## Table of maximum atomic spin moment and gap between filled and empty levels for point defects in crystals that contain germanium

Calculations with r2SCAN+rVV10 in VASP 6.6.1 gave the maximum atomic spin moment and gap between filled and empty levels of 6 point defects in crystals that contain germanium, which the table reports. The structures used here come from a prior relaxation with PBE.

```
crystal	crystal structure	defect	max. spin moment of an atom (μB)	gap between filled and empty levels (eV)
SiGe5N8	I-4	10% Bi	0.14	0.000
Y2SiGeO7	Cm	Cl-doped, cell of 33 atoms	0.30	1.280
Si3GeC4	P-43m	Li-doped, cell of 32 atoms	0.31	0.506
GeO2	P4_2/mnm	P-doped, cell of 24 atoms	0.43	0.412
Si3GeO8	P2/m	12.5% N	0.60	1.420
HfSiGe2O8	P2	Ge vacancy (site 1 of 2), cell of 23 atoms	0.61	0.020
```

Of all entries, the Ge vacancy in HfSiGe2O8 has the largest maximum atomic spin moment (0.61 μB) and SiGe5N8 with 10% Bi the smallest maximum atomic spin moment (0.14 μB). Within this table, knowing the gap between filled and empty levels of a crystal does not indicate its maximum atomic spin moment.